## Computed product of resistivity and mean free path, density of states near the Fermi level and mean nearest-neighbour distance across crystals of four elements

For 8 crystals of four elements, we calculated the product of resistivity and mean free path, density of states near the Fermi level and mean nearest-neighbour distance using PBEsol as implemented in VASP 6.6.1, and the results are collected here.

| crystal | structure | resistivity × mean free path (×10⁻¹⁶ Ω m²) | DOS within 0.2 eV of the Fermi level (states/eV per atom) | mean nearest-neighbour distance (Å) |
|---|---|---|---|---|
| TiNbSi2Ge2 | F222 | 20.4 | 0.28 | 2.57 |
| CrWCN | P3m1 | 8.9 | 0.52 | 2.08 |
| ZrHfCrN3 | I4mm | 9.7 | 0.35 | 2.11 |
| TiTaCN | P4/mmm | 7.1 | 0.34 | 2.17 |
| TiTa2SiC2 | I4mm | 32.8 | 0.26 | 2.22 |
| HfTaV2Ge2 | P4mm | 16.6 | 0.41 | 2.59 |
| TaW2CN2 | Cm | 12.4 | 0.30 | 2.18 |
| TiTaNb2C2 | P3m1 | 14.2 | 0.72 | 2.16 |

At the two ends of the product of resistivity and mean free path range sit TiTa2SiC2, with 32.8 ×10⁻¹⁶ Ω m², and TiTaCN, with 7.1 ×10⁻¹⁶ Ω m². The mean nearest-neighbour distance and the product of resistivity and mean free path broadly rise together: where the mean nearest-neighbour distance is larger, the product of resistivity and mean free path is mostly larger.

An exception appears for TiTaCN and ZrHfCrN3, where TiTaCN has the larger mean nearest-neighbour distance (2.17 Å against 2.11 Å) but a smaller product of resistivity and mean free path (7.1 ×10⁻¹⁶ Ω m² against 9.7 ×10⁻¹⁶ Ω m²). HfTaV2Ge2 and TiTa2SiC2 do not follow the tendency either, since HfTaV2Ge2 has the larger mean nearest-neighbour distance (2.59 Å vs. 2.22 Å) while its product of resistivity and mean free path is smaller than that of TiTa2SiC2 (16.6 ×10⁻¹⁶ Ω m² vs. 32.8 ×10⁻¹⁶ Ω m²). Some of the crystals considered here exist only on paper, and calculations like these cannot show whether all of them can be made.